Computed band gap, electron affinity and ionisation energy for a set of films that contain phosphorus

Each of the 9 films that contain phosphorus in this table has its band gap, electron affinity and ionisation energy from an HSEsol calculation run in VASP. The structures themselves come from an earlier relaxation with PBE.

<table>
<tr><th>crystal</th><th>crystal structure</th><th>film</th><th>band gap (eV)</th><th>electron affinity (eV)</th><th>ionisation energy (eV)</th></tr>
<tr><td>HgSnPN(11-20)</td><td>P3m1</td><td>7.9 Å</td><td>1.27</td><td>4.5</td><td>5.750</td></tr>
<tr><td>BP(10-10)</td><td>wurtzite</td><td>16.6 Å</td><td>1.13</td><td>4.2</td><td>5.356</td></tr>
<tr><td>Al3InSb2P2(010)</td><td>Cm</td><td>8.4 Å</td><td>1.71</td><td>4.0</td><td>5.664</td></tr>
<tr><td>In3SbAsP(11-20)</td><td>P3m1</td><td>8.9 Å</td><td>1.37</td><td>4.0</td><td>5.318</td></tr>
<tr><td>In3SbP2(100)</td><td>I-4m2</td><td>8.8 Å</td><td>1.22</td><td>3.9</td><td>5.164</td></tr>
<tr><td>AlB2P3(11-20)</td><td>P3m1</td><td>3.4 Å</td><td>2.26</td><td>3.9</td><td>6.168</td></tr>
<tr><td>AlIn2AsP2(11-20)</td><td>P3m1</td><td>8.3 Å</td><td>1.99</td><td>3.8</td><td>5.781</td></tr>
<tr><td>Ga4SbAsP2(11-20)</td><td>–</td><td>8 Å, As at the surface</td><td>1.81</td><td>3.8</td><td>5.580</td></tr>
<tr><td>Al5SbAs3P(010)</td><td>Imm2</td><td>4.1 Å</td><td>2.08</td><td>3.5</td><td>5.565</td></tr>
</table>

As a rule, though not without exceptions, the band gap is smaller where the electron affinity is larger. The rule does not hold for every pair. Al3InSb2P2(010) has a larger electron affinity than In3SbP2(100) (4.0 eV against 3.9 eV), yet a larger band gap (1.71 eV against 1.22 eV). Of all the crystals listed, AlB2P3(11-20) has the largest band gap (2.26 eV) and BP(10-10) the smallest band gap (1.13 eV).